**Band gap, effective electron mass and density of crystals of space group C2/m**

The following table gives band gap, effective electron mass and density for 10 crystals of space group C2/m, as calculated by SIESTA at the vdW-DF-cx level. The mean atomic mass listed for each crystal follows directly from its formula.

```
crystal     band gap (eV)  electron mass (mₑ)  density (g/cm³)  mean atomic mass (u)
AlCl3                4.92                1.09              2.5                 33.33
Li5SbO5              2.45                0.52              3.5                 21.50
AgSbCl4              1.51                0.80              3.8                 61.91
Li3Al2GaO6           4.91                0.49              3.9                 20.04
LiAsBr4              1.89                0.58              4.2                 66.91
ScInO3               2.66                0.41              5.4                 41.55
GeSnO3               0.62                0.45              5.9                 47.87
GaInO3               1.07                0.16              6.5                 46.51
Hg2Pb3S5             0.45                0.28              8.2                118.31
InBiO3               1.48                0.28              8.2                 74.36
```

The largest value of band gap belongs to AlCl3 (4.92 eV), the smallest to Hg2Pb3S5 (0.45 eV). In most cases, the larger the band gap, the lower the density. ScInO3 departs from the tendency relative to AgSbCl4: band gap 2.66 eV against 1.51 eV, density 5.4 g/cm³ against 3.8 g/cm³. Its density is thus higher although its band gap is larger.